Below are 18 crystals that contain fluorine. For each one the table gives the elastic constant C33, elastic constant C12 and density, as calculated with SevenNet-0 in SevenNet 0.13.0.

```json
[
  {"crystal": "NaInF4", "structure": "R-3m", "C33 (GPa)": 72, "C12 (GPa)": 64.6, "density (g/cm³)": 4.4},
  {"crystal": "Ca2PbF6", "structure": "P-3m1", "C33 (GPa)": 110, "C12 (GPa)": 51.7, "density (g/cm³)": 4.9},
  {"crystal": "ThCs2F6", "structure": "P-62m", "C33 (GPa)": 95, "C12 (GPa)": 34.0, "density (g/cm³)": 5.6},
  {"crystal": "LuAgF4", "structure": "R-3m", "C33 (GPa)": 90, "C12 (GPa)": 65.8, "density (g/cm³)": 6.7},
  {"crystal": "Sr2SbF", "structure": "P4/mmm", "C33 (GPa)": 61, "C12 (GPa)": 29.9, "density (g/cm³)": 4.4},
  {"crystal": "CsNaBeF4", "structure": "P6_3", "C33 (GPa)": 42, "C12 (GPa)": 19.2, "density (g/cm³)": 3.1},
  {"crystal": "BaAlBO3F2", "structure": "P-62c", "C33 (GPa)": 86, "C12 (GPa)": 68.8, "density (g/cm³)": 4.3},
  {"crystal": "CuBiF4", "structure": "R-3m", "C33 (GPa)": 61, "C12 (GPa)": 131.8, "density (g/cm³)": 6.5},
  {"crystal": "TiTl2F6", "structure": "P-3m1", "C33 (GPa)": 32, "C12 (GPa)": 26.8, "density (g/cm³)": 6.0},
  {"crystal": "CdPtF6", "structure": "R-3m", "C33 (GPa)": 131, "C12 (GPa)": 9.6, "density (g/cm³)": 5.1},
  {"crystal": "Pb2ClF3", "structure": "R3m", "C33 (GPa)": 51, "C12 (GPa)": 27.8, "density (g/cm³)": 6.5},
  {"crystal": "MgZnNF", "structure": "P-6m2", "C33 (GPa)": 151, "C12 (GPa)": 122.4, "density (g/cm³)": 4.1},
  {"crystal": "K4LiF5", "structure": "R-3m", "C33 (GPa)": 60, "C12 (GPa)": 46.0, "density (g/cm³)": 2.5},
  {"crystal": "TlBiF4", "structure": "P-42_1m", "C33 (GPa)": 53, "C12 (GPa)": 26.8, "density (g/cm³)": 5.9},
  {"crystal": "NaYF4", "structure": "R-3m", "C33 (GPa)": 60, "C12 (GPa)": 45.4, "density (g/cm³)": 3.6},
  {"crystal": "Cu2PF", "structure": "P-4m2", "C33 (GPa)": 252, "C12 (GPa)": 50.5, "density (g/cm³)": 5.5},
  {"crystal": "ZrPbS2F2", "structure": "P4mm", "C33 (GPa)": 13, "C12 (GPa)": 21.9, "density (g/cm³)": 6.4},
  {"crystal": "NaIF2", "structure": "R-3m", "C33 (GPa)": 152, "C12 (GPa)": 16.8, "density (g/cm³)": 3.5}
]
```

In this table, density and elastic constant C33 show no clear relation to each other. Despite nearly matching density (5.6 g/cm³ for ThCs2F6, 5.5 g/cm³ for Cu2PF), the two differ clearly in elastic constant C33, with 95 GPa and 252 GPa.